Screening of point defects in crystals that contain phosphorus: gap between filled and empty levels and defect formation energy

This table reports calculated gap between filled and empty levels and defect formation energy for 7 point defects in crystals that contain phosphorus. All values come from PBE calculations performed in CP2K.

| crystal | crystal structure | defect | gap between filled and empty levels (eV) | defect formation energy (eV) |
|---|---|---|---|---|
| GaP | R-3m | P-on-Ga antisite, cell of 28 atoms | 0.175 | 2.8 |
| Al3GaSbAs2P | Amm2 | Ga-on-Al antisite (next to 2 As and 2 P), cell of 32 atoms | 0.424 | 0.4 |
| AlGaInP3 | P3m1 | P-on-Ga antisite, cell of 24 atoms | 0.000 | 2.4 |
| AlGa2P3 | P3m1 | Al-on-Ga antisite (site 3 of 4), cell of 48 atoms | 1.639 | −0.4 |
| Al4GaP5 | R3m | P-on-Al antisite (site 2 of 4), cell of 30 atoms | 0.095 | 3.0 |
| Al4PN3 | Pm | N-on-P antisite, +1.5% biaxial strain in the (001) plane, cell of 32 atoms | 1.328 | −2.5 |
| Ga2AsP | P-4m2 | As-on-P antisite, cell of 32 atoms | 0.737 | 0.2 |

- The Al-on-Ga antisite in AlGa2P3 shows the largest gap between filled and empty levels in the set, 1.639 eV, while the smallest gap between filled and empty levels, 0.000 eV, is found for the P-on-Ga antisite in AlGaInP3.
- The data suggest an inverse tendency: where the gap between filled and empty levels is larger, the defect formation energy is usually lower.
- An exception is the P-on-Ga antisite in GaP. Its gap between filled and empty levels (0.175 eV) is larger than that of the P-on-Ga antisite in AlGaInP3 (0.000 eV), yet its defect formation energy, 2.8 eV, is higher than the 2.4 eV of the P-on-Ga antisite in AlGaInP3.

The defects considered carry no charge. Their energies are stated for atoms exchanged with the pure elements.